# Data on crystals of space group Cm: bulk modulus, Young's modulus and volume per atom

For 19 crystals of space group Cm, the bulk modulus, Young's modulus and volume per atom given here were obtained from SevenNet-0+D3(BJ) calculations carried out with SevenNet.

```
crystal       bulk modulus (GPa)  Young's modulus (GPa)  volume per atom (Å³)
ZnBe5O6                   196.47                 271.22                 7.628
MgCdHgO3                   98.03                  52.16                15.318
Sc2Cd3SnO8                 97.92                  64.31                14.074
AlGaInP3                   80.92                  78.95                21.797
Al2InAs2P                  73.44                  75.57                23.462
Al2Ga2SbAs3                61.65                  62.94                24.098
CdH2O2                     60.30                  56.30                10.038
AlGaSe3                    56.67                  51.35                22.155
WMoTe4                     49.54                  46.90                24.358
Bi3SbTe4S2                 42.15                  35.21                30.221
BiSb3Te3S3                 39.03                  27.56                27.931
Sc2Sb2Te3Se3               38.89                  38.76                27.474
Sb4Te2Se3S                 38.60                  29.35                27.802
ZrHf2Se4S2                 36.79                  53.27                23.224
Bi4TeSe5                   36.65                  32.52                29.346
Ga2In2SeS3                 32.35                  35.87                24.739
GaIn3Se4                   32.16                  33.92                28.554
GaIn3TeSe3                 28.13                  29.15                29.669
ZnSn7O8                    23.98                  37.89                16.850
```

There is a general tendency for the volume per atom to be smaller in crystals whose Young's modulus is higher. This is not without exceptions. Al2InAs2P, whose Young's modulus of 75.57 GPa is higher than that of MgCdHgO3 (52.16 GPa), has a volume per atom of 23.462 Å³, which is larger than the 15.318 Å³ of MgCdHgO3. The comparison of Al2Ga2SbAs3 with ZnSn7O8 yields an exception too, because the Young's modulus of Al2Ga2SbAs3 is higher (62.94 GPa against 37.89 GPa) and yet its volume per atom is larger, 24.098 Å³ as opposed to 16.850 Å³ for ZnSn7O8. A mean volume per atom of 12.782 Å³ is found for the 5 crystals that contain oxygen, against 26.059 Å³ for all other entries. Among the entries, Bi3SbTe4S2 has the largest volume per atom at 30.221 Å³, while ZnBe5O6 has the smallest, at 7.628 Å³. Calculations of this kind do not show whether all of these crystals can actually be made, and some of them exist only on paper.